The mean nearest-neighbour distance, minimum direct gap and layer spacing of 10 sheets that contain selenium appear in the table that follows. They come from calculations with LDA, carried out in Quantum ESPRESSO 7.5.

| crystal | form | mean nearest-neighbour distance (Å) | minimum direct gap (eV) | layer spacing (Å) |
|---|---|---|---|---|
| WSe2 | 2 layers | 2.5101 | 1.683 | 6.40 |
| MoSe2 | turned 180°, Se over Se | 2.5007 | 1.643 | 7.07 |
| Al2TeSe | 3 layers | 2.5300 | 1.508 | 8.22 |
| WSeS | turned 180°, S over W | 2.4277 | 1.313 | 6.23 |
| PtSe2 | parallel, Se over Pt | 2.4844 | 1.067 | 5.54 |
| ZrSeS | turned 180°, S over Se | 2.5707 | 0.998 | 6.38 |
| SnSe2 | parallel, Se over Se | 2.6904 | 0.971 | 6.81 |
| MoTeSe | turned 180°, Se over Te | 2.5737 | 0.829 | 7.35 |
| InSe | 3 layers | 2.6177 | 0.817 | 8.14 |
| MoSeS | 3 layers | 2.4225 | 0.580 | 6.20 |

No crystal in the table exceeds the layer spacing of Al2TeSe, which is 8.22 Å, and none falls below that of PtSe2, which is 5.54 Å. Crystals with a larger mean nearest-neighbour distance tend, on the whole, to have a larger layer spacing as well. This does not hold for every pair. Although the mean nearest-neighbour distance of SnSe2 (2.6904 Å) is larger than that of Al2TeSe (2.5300 Å), the layer spacing of SnSe2 is smaller: 6.81 Å against 8.22 Å.